## Calculated net spin moment per atom and mean nearest-neighbour distance of films with (100) faces that contain arsenic

We report calculated net spin moment per atom and mean nearest-neighbour distance for 12 films with (100) faces that contain arsenic. Calculations used PBEsol in VASP.

```
crystal           crystal structure                    film  net moment per atom (μB)  mean nearest-neighbour distance (Å)
LiMnAs(100)                  P4/nmm                   9.6 Å                       0.7                                 2.40
CeNi2As2(100)                I4/mmm                   8.0 Å                       0.1                                 2.42
CaCoNiAs2(100)                I-4m2                   6.0 Å                       0.0                                 2.40
BaFe2AsP(100)                  I4mm                   3.8 Å                       0.8                                 2.42
CaFe2AsP(100)                  I4mm                   3.9 Å                       0.7                                 2.33
VMnAs(100)                   P4/nmm                   7.1 Å                       0.9                                 2.44
Cr2SbAs(100)                 Pmn2_1                   7.3 Å                       1.4                                 2.49
Th2Co3NiAs4(100)                  –  8 Å, Ni at the surface                       0.0                                 2.42
Fe2As(100)                   P4/nmm                   3.6 Å                       1.5                                 2.36
CsFe2SiAs(100)                 I4mm                   5.5 Å                       0.8                                 2.55
Mn2As(100)                        –  7 Å, Mn at the surface                       1.7                                 2.41
Mn3CuAs2(100)                     –  7 Å, Cu at the surface                       1.3                                 2.40
```

Within this table, mean nearest-neighbour distance does not follow net spin moment per atom in any evident way.